### Crystals of space group Imm2: mean nearest-neighbour distance, formation energy and band gap from calculation

We calculated the mean nearest-neighbour distance, formation energy and band gap of 8 crystals of space group Imm2 using optB88-vdW as implemented in CP2K. The table below collects the values. Unlike the other columns, the mean atomic mass required no calculation beyond the formula.

| crystal | mean nearest-neighbour distance (Å) | formation energy (eV/atom) | mean atomic mass (u) | band gap (eV) |
|---|---|---|---|---|
| YScAlN3 | 2.166 | −1.698 | 33.8 | 0.640 |
| YScGaN3 | 2.217 | −1.340 | 40.9 | 1.048 |
| YScInN3 | 2.309 | −1.306 | 48.5 | 1.209 |
| TiReMo2S8 | 2.409 | −1.136 | 56.9 | 0.000 |
| Ta3Nb2Si2C3 | 2.290 | −0.164 | 82.1 | 0.000 |
| AlPd3Pb2Br2 | 2.722 | −0.349 | 115.1 | 0.000 |
| ScHfV2W2 | 2.781 | 0.002 | 115.5 | 0.000 |
| W2TeSe3 | 2.596 | −0.378 | 122.0 | 0.857 |

Crystals with a higher formation energy mostly had a smaller band gap. One exception was YScInN3 compared with YScAlN3. Its formation energy was higher, at −1.306 eV/atom versus −1.698 eV/atom, but its band gap, at 1.209 eV, was larger than the 0.640 eV of YScAlN3. Along the series YScAlN3 0.640 eV, YScGaN3 1.048 eV, YScInN3 1.209 eV, in which one element moved down a group of the periodic table, the band gap rose at every step. The mean band gap was 0.966 eV for the 3 crystals that contain yttrium and 0.171 eV for the remainder.